Below are 9 crystals that contain antimony. Their Debye temperature, Poisson's ratio, density and estimated Vickers hardness come from calculations with MACE-MPA-0+D3(BJ) in MACE.

| crystal | structure | elastic Debye temperature (K) | Poisson's ratio | density (g/cm³) | estimated Vickers hardness (GPa) |
|---|---|---|---|---|---|
| GaIn3Sb4 | P-43m | 189.40 | 0.325 | 5.64 | 3 |
| In3SbAs2 | Cmc2_1 | 197.64 | 0.334 | 5.58 | 3 |
| AlGaIn3Sb5 | R3m | 199.11 | 0.320 | 5.40 | 3 |
| AlGaIn2Sb3As | Pm | 213.93 | 0.321 | 5.30 | 3 |
| Al2Ga2InSb5 | R3m | 228.35 | 0.311 | 5.09 | 3 |
| GaAlSb2 | P3m1 | 249.60 | 0.304 | 4.90 | 4 |
| Al2GaBSb4 | Pm | 262.61 | 0.324 | 4.96 | 4 |
| Al4SbAsP2 | R3m | 377.04 | 0.324 | 3.38 | 5 |
| Al4Ga2SbAs3P2 | P1 | 354.92 | 0.309 | 4.01 | 6 |

In most cases, a higher Debye temperature goes with a lower density. There may be exceptions. Al2GaBSb4 and GaAlSb2 go against this trend. The Debye temperature of Al2GaBSb4 is higher (262.61 K against 249.60 K). But its density is higher (4.96 g/cm³ against 4.90 g/cm³). The mean Debye temperature is 205.69 K for the 5 crystals that contain indium. It is 311.04 K for the other crystals.

These results say nothing about whether the crystals can be made. Some of them exist only on paper.